## Computed transverse speed of sound and mean nearest-neighbour distance for elemental crystals

In the following table, 9 elemental crystals are compared by their transverse speed of sound and mean nearest-neighbour distance, as calculated with PBE in GPAW 26.7.0.

```
crystal        transverse speed of sound (km/s)  mean nearest-neighbour distance (Å)
In (fcc)                                    0.9                                3.371
Sn (I4/mmm)                                 1.0                                3.313
Ba (bcc)                                    1.3                                4.353
Te (Pm-3m)                                  1.4                                3.192
Ca (P6_3/mmc)                               2.3                                3.905
Ir (fcc)                                    3.2                                2.733
Fe (I4/mmm)                                 3.7                                2.430
Ru (fcc)                                    4.0                                2.692
C (diamond)                                12.2                                1.545
```

Among these crystals, Ba shows the largest mean nearest-neighbour distance (4.353 Å), while C shows the smallest (1.545 Å). In most cases, a crystal with a larger mean nearest-neighbour distance than another has the lower transverse speed of sound of the two. Compared with In, Ba has a larger mean nearest-neighbour distance (4.353 Å versus 3.371 Å) but a higher transverse speed of sound (1.3 km/s versus 0.9 km/s), contrary to the general pattern.